## Calculated values of densities for crystals that contain phosphorus

This table collects calculated values of densities for 14 crystals that contain phosphorus. The calculations used PBE as implemented in VASP. No calculation enters the mean atomic mass. It is derived from the formula of each crystal.

| crystal | structure | mean atomic mass (u) | density (g/cm³) |
|---|---|---|---|
| ScGa2AsP2 | P6/mmm | 53.5 | 2.841 |
| Si4P | P-6m2 | 28.7 | 2.043 |
| ReP2 | P-4m2 | 82.7 | 7.981 |
| Cs2NaP | P4/mmm | 79.9 | 2.582 |
| AlGa2P3 | P2_1 | 43.2 | 3.439 |
| LaRu2P2 | I4/mmm | 80.6 | 7.523 |
| Be2SbP3 | Cmm2 | 38.8 | 2.416 |
| Ga3As2P | Cc | 65.0 | 4.738 |
| Li3NbP2 | P6/mmm | 29.3 | 3.672 |
| Sc2SbP3 | P6/mmm | 50.8 | 4.245 |
| Ga4Sb3P | P3m1 | 84.4 | 5.065 |
| TaHg2P3 | P6/mmm | 112.5 | 9.140 |
| Si4P | P6/mmm | 28.7 | 2.102 |
| Lu2Si3P | P4/mmm | 77.5 | 3.902 |

The density is highest for TaHg2P3 (9.140 g/cm³). It is lowest for Si4P (P-6m2) (2.043 g/cm³). As a rule, a higher density goes with a higher mean atomic mass, though the rule need not hold for every pair.

Sc2SbP3 and Cs2NaP form an exception. The density of Sc2SbP3 (4.245 g/cm³) is higher than that of Cs2NaP (2.582 g/cm³). Even so, the mean atomic mass of Sc2SbP3 (50.8 u) is lower than that of Cs2NaP (79.9 u). The lower density of Cs2NaP compared with Sc2SbP3 comes from the room its atoms occupy. Its volume per atom is 51.4 Å³, against 19.9 Å³ for Sc2SbP3. This outweighs the heavier atoms of Cs2NaP. Of the crystals in the table, 3 contain silicon. Their density averages 2.682 g/cm³, against 4.877 g/cm³ for the others.